### Properties of crystals that contain silicon: volumes per atom

The following entries cover 12 crystals that contain silicon. Their volumes per atom are calculated values, obtained with r2SCAN in VASP 6.6.1. The mean atomic mass is not a calculated result but follows directly from the formula.

```
crystal,mean atomic mass (u),volume per atom (Å³)
SiPb3 (P3m1),162.42,35.760
TiPtSi (Pnma),90.34,14.773
SiGe2Sn (P6_3mc),73.01,25.145
GaCuSiSe4 (I-4),68.18,23.281
BaAlSi (P-6m2),64.13,27.816
SiGe2 (Imma),57.78,21.825
ZnAg2SiSO3 (Pc),48.66,14.574
SrSi2 (CdI2 type),47.93,23.516
Si5GeSn2C4 (Pm),41.54,15.020
VSi (Cmmm),39.51,12.729
SrHfSi3O9 (P-6c2),35.31,13.584
Zr2Si2SO7 (Cm),31.89,12.359
```

As a rule, though not without exceptions, the crystals whose mean atomic mass is higher also have the larger volume per atom. The tendency does not hold for TiPtSi and SrSi2. With a mean atomic mass of 90.34 u, TiPtSi exceeds SrSi2 (47.93 u), while its volume per atom of 14.773 Å³ is smaller than the 23.516 Å³ of SrSi2. Averaged over the 3 crystals that contain oxygen, the volume per atom is 13.506 Å³. The remaining crystals average 22.207 Å³.